The shear modulus, bulk modulus and volume per atom of crystals of four elements

Here we have 13 crystals of four elements. For each one the table gives the shear modulus, bulk modulus and volume per atom. These are calculated values, from PET-OMat-S runs in UPET.

| crystal | structure | shear modulus (GPa) | bulk modulus (GPa) | volume per atom (Å³) |
|---|---|---|---|---|
| ZrTi6C2N5 | Cm | 165.30 | 251.18 | 10.213 |
| HfTi5C3N3 | Pm | 171.86 | 251.89 | 10.300 |
| HfNb2MoN4 | P2/m | 161.42 | 290.31 | 11.090 |
| ZrTaNb4N6 | C2/m | 101.75 | 275.98 | 11.209 |
| MnFe3Co2Ni2 | Fmmm | 59.57 | 166.81 | 11.630 |
| HfCrW2N2 | P4mm | 145.08 | 288.52 | 12.000 |
| Al2GaInNi4 | Pmmm | 50.18 | 141.35 | 13.008 |
| NbCrAlC | P6_3mc | 105.19 | 155.42 | 13.102 |
| NiPdSiGe | Pmn2_1 | 49.79 | 135.98 | 14.412 |
| Ti2Pt2SiGe | R3m | 62.74 | 158.38 | 17.485 |
| MgTiIn2S6 | R3 | 24.75 | 70.23 | 21.168 |
| Al2Ga3Sb2As3 | R3m | 32.41 | 54.07 | 26.263 |
| Mg2Zn2CdTe5 | Pm | 15.56 | 36.90 | 32.875 |

Which crystal has the highest bulk modulus? It is HfNb2MoN4, at 290.31 GPa. The lowest belongs to Mg2Zn2CdTe5, at 36.90 GPa. A rough rule holds in this set. A higher shear modulus tends to come with a higher bulk modulus. Treat it as a tendency only. Here is a case that breaks the rule. ZrTi6C2N5 has a shear modulus of 165.30 GPa, ZrTaNb4N6 one of 101.75 GPa. So the shear modulus is higher for ZrTi6C2N5. Its bulk modulus is 251.18 GPa, though, and that is lower than 275.98 GPa for ZrTaNb4N6. Compare two groups. Group one: the 5 crystals that contain nitrogen, with a mean bulk modulus of 271.58 GPa. Group two: the rest, with 114.89 GPa.